### Point defects in crystals that contain chlorine and their maximum atomic spin moment and maximum gap near the Fermi level

Here we collect the maximum atomic spin moment and maximum gap near the Fermi level of 7 point defects in crystals that contain chlorine. The values come from calculations with PBE+D3(BJ), run in SIESTA. A separate relaxation with PBEsol gave the crystal structures used here.

| crystal | crystal structure | defect | max. spin moment of an atom (μB) | max. gap near the Fermi level (eV) |
|---|---|---|---|---|
| CsCl | CsCl type | F interstitial, cell of 33 atoms | 0.359 | 4.568 |
| Mg2NCl | R-3m | Mg vacancy, cell of 27 atoms | 0.450 | 2.493 |
| Sr2H2BrCl | P4mm | Se-doped, cell of 24 atoms | 0.514 | 2.933 |
| Cs2BrCl | P4/mmm | Te-doped, +1.2% biaxial strain in the (001) plane, cell of 32 atoms | 0.799 | 3.635 |
| Ba2BrClF2 | P4mm | Se-doped, cell of 24 atoms | 0.804 | 4.099 |
| AlH6ClO4 | C2/c | S-doped, cell of 48 atoms | 0.848 | 4.016 |
| K4Br3Cl | Im-3m | O-doped, cell of 32 atoms | 0.974 | 2.747 |

The maximum gap near the Fermi level ranges from 2.493 eV for the Mg vacancy in Mg2NCl to 4.568 eV for the F interstitial in CsCl. The maximum atomic spin moment and the maximum gap near the Fermi level appear unrelated in this table.